Computed elastic constant C44 and density of states near the Fermi level of crystals of the CsCl type that contain iron

This table collects calculated elastic constant C44 and density of states near the Fermi level for 6 crystals of the CsCl type that contain iron. The method throughout is PBEsol, and the program is GPAW. The mean atomic mass needs no calculation of this kind, since it is fixed by the formula of each crystal.

```
crystal  C44 (GPa)  mean atomic mass (u)  DOS within 0.2 eV of the Fermi level (states/eV per atom)
AlFe         152.8                  41.4                                                       1.08
TiFe          79.5                  51.9                                                       0.28
MnFe         182.1                  55.4                                                       1.09
GaFe         132.0                  62.8                                                       1.15
FeRu         173.7                  78.5                                                       1.30
FePt         103.0                 125.5                                                       1.40
```

In this table the elastic constant C44 and the density of states near the Fermi level show no clear relation to each other.